Below, 13 films that contain calcium are listed together with their density of states near the Fermi level and mean nearest-neighbour distance, which were obtained from PBEsol calculations in Quantum ESPRESSO.

```
crystal,crystal structure,film,DOS within 0.2 eV of the Fermi level (states/eV per atom),mean nearest-neighbour distance (Å)
CaGeBP(100),–,"8 Å, Ge at the surface",0.27,2.19
Ca2CuCl2O2(100),I4/mmm,7.7 Å,0.31,2.26
Ca6Mg4N5(11-20),–,"9 Å, Mg at the surface",0.36,2.14
BaCaSi2(001),–,"8 Å, Ba at the surface",0.52,2.73
Sr2Ca3Si5(100),–,"11 Å, Sr at the surface",0.52,2.73
CaSi(100),–,"11 Å, Ca at the surface",0.54,2.72
CaPd2Ge2(100),I4/mmm,6.4 Å,0.55,2.57
Ca3Co6As4P2(101),–,"11 Å, P at the surface",0.68,2.35
CaCoNiP2(100),I-4m2,3.8 Å,0.71,2.26
CaHg(110),CsCl type,7.9 Å,0.73,3.17
CaLi2(100),I4/mmm,13.3 Å,0.81,3.17
Ca3TlHg(100),–,"8 Å, Tl at the surface",0.98,3.14
Sr2CaLa3(11-20),–,"12 Å, Ca at the surface",1.87,3.52
```

The density of states near the Fermi level ranges from 0.27 states/eV per atom for CaGeBP(100) to 1.87 states/eV per atom for Sr2CaLa3(11-20). Where the mean nearest-neighbour distance is larger, the density of states near the Fermi level is mostly higher too. An exception is found in BaCaSi2(001) and CaCoNiP2(100): the mean nearest-neighbour distance of BaCaSi2(001) is larger (2.73 Å against 2.26 Å), yet its density of states near the Fermi level is lower (0.52 states/eV per atom against 0.71 states/eV per atom). A further exception is found for Sr2Ca3Si5(100) and Ca3Co6As4P2(101): the mean nearest-neighbour distance of Sr2Ca3Si5(100) is larger (2.73 Å against 2.35 Å), yet its density of states near the Fermi level is lower (0.52 states/eV per atom against 0.68 states/eV per atom).